Minimum direct gap, ionisation energy and electron affinity for a set of films that contain arsenic

Calculations with rSCAN, carried out in GPAW, yielded the minimum direct gap, ionisation energy and electron affinity of the 7 films that contain arsenic shown in the table. The crystal structures had previously been relaxed with r2SCAN.

```
crystal         crystal structure                     film  minimum direct gap (eV)  ionisation energy (eV)  electron affinity (eV)
AlAs(110)             zinc blende                    6.1 Å                      0.8                    5.64                   5.048
Al3As2N(110)                    –   12 Å, N at the surface                      0.2                    4.78                   4.565
In2AsN(100)                Pmn2_1                    7.8 Å                      1.0                    5.38                   4.391
Al3As2P(110)                    –   12 Å, P at the surface                      1.9                    5.69                   4.325
AlGa3As3P(010)                 Cm                    9.9 Å                      1.5                    5.45                   4.310
Al3SbAs2(110)                   –  12 Å, Sb at the surface                      1.2                    5.00                   4.283
In2AsP(11-20)                 R3m                    4.2 Å                      2.0                    5.52                   3.582
```

The minimum direct gap ranges from 0.2 eV for Al3As2N(110) to 2.0 eV for In2AsP(11-20). Crystals with a larger minimum direct gap tend to have a smaller electron affinity.

An exception is formed by Al3As2P(110) and Al3SbAs2(110): Al3As2P(110) has the larger minimum direct gap (1.9 eV against 1.2 eV), yet its electron affinity is larger (4.325 eV against 4.283 eV). Averaged over the 3 crystals that contain phosphorus, the minimum direct gap is 1.8 eV, compared with 0.8 eV for the rest of the table.